### Crystals of three elements: effective hole mass and band gap

Below are effective hole mass and band gap for 17 crystals of three elements, as obtained from calculations with mBJ in VASP 6.6.1. The crystal structures were relaxed with r2SCAN beforehand.

| crystal | hole mass (mₑ) | band gap (eV) |
|---|---|---|
| WSe3O12 (R-3) | 2.8 | 2.213 |
| Y2Mg3Sb4 (P-43m) | 0.5 | 1.465 |
| AlGa7N8 (Cm) | 0.6 | 3.297 |
| AlIn2Sb3 (Imm2) | 0.1 | 0.824 |
| Si7SnC8 (Cm) | 0.7 | 2.377 |
| AlSbO3 (cubic perovskite) | 0.4 | 1.804 |
| GaBiO3 (I4/mcm) | 1.8 | 2.439 |
| YNbO4 (P-4m2) | 1.5 | 2.669 |
| LuNbO4 (P-4m2) | 2.1 | 2.094 |
| Zn3TeSe2 (P6_3mc) | 0.4 | 1.860 |
| ZrGe2O6 (C222) | 4.8 | 6.483 |
| Y2Mg3Bi4 (P-43m) | 0.4 | 1.339 |
| MgSc2Se4 (spinel) | 0.6 | 1.871 |
| ScGaO3 (P6_3/mmc) | 1.3 | 5.075 |
| ScNbO4 (Cmmm) | 2.4 | 2.948 |
| TaIrGe (half-Heusler) | 0.7 | 1.101 |
| Zn5Cd3O8 (Pm) | 1.1 | 1.599 |

The effective hole mass ranges from 0.1 mₑ for AlIn2Sb3 to 4.8 mₑ for ZrGe2O6. Crystals with a larger band gap tend to have a larger effective hole mass as well. AlGa7N8 and LuNbO4 do not follow this tendency. AlGa7N8 has the larger band gap (3.297 eV against 2.094 eV), but its effective hole mass is smaller (0.6 mₑ against 2.1 mₑ). The 9 crystals that contain oxygen have a mean effective hole mass of 2.0 mₑ. For the others the mean is 0.5 mₑ.